We report here the minimum direct gaps of 12 crystals that contain sulfur, as calculated at the PBE level in GPAW 26.7.0. The geometries were taken from earlier relaxations performed with rev-vdW-DF2. The mean atomic mass given in the table is derived from the composition alone and is not a result of the calculations.

```
crystal           mean atomic mass (u)  minimum direct gap (eV)
Ge3SO6 (Cmcm)                       35                    2.752
MoS2 (P6_3/mmc)                     53                    1.653
Mo2SeS3 (Cm)                        61                    1.449
Ge2SeS (Pmc2_1)                     64                    1.107
WS2 (P6_3/mmc)                      83                    1.815
PdPtSe2S2 (P2_1)                    87                    0.754
PtSnSe3S (Pm)                       97                    0.489
Mo4Te7S (Cm)                       109                    0.794
WMoTe3S (Pmc2_1)                   116                    0.824
SnPbTeS (Pmn2_1)                   121                    0.735
Pb4SeS3 (Imm2)                     125                    0.954
Pb8TeSe5S2 (Pm)                    140                    0.320
```

At 2.752 eV, the minimum direct gap of Ge3SO6 is the largest in the set. The smallest value, 0.320 eV, belongs to Pb8TeSe5S2. A larger minimum direct gap is, on the whole, accompanied by a lower mean atomic mass. The comparison of Pb4SeS3 with PtSnSe3S runs counter to this trend. Although Pb4SeS3 has the larger minimum direct gap of the two (0.954 eV against 0.489 eV), its mean atomic mass is higher (125 u against 97 u). WS2 also departs from the trend when compared with Mo2SeS3, as it combines a larger minimum direct gap (1.815 eV versus 1.449 eV) with a higher mean atomic mass (83 u versus 61 u).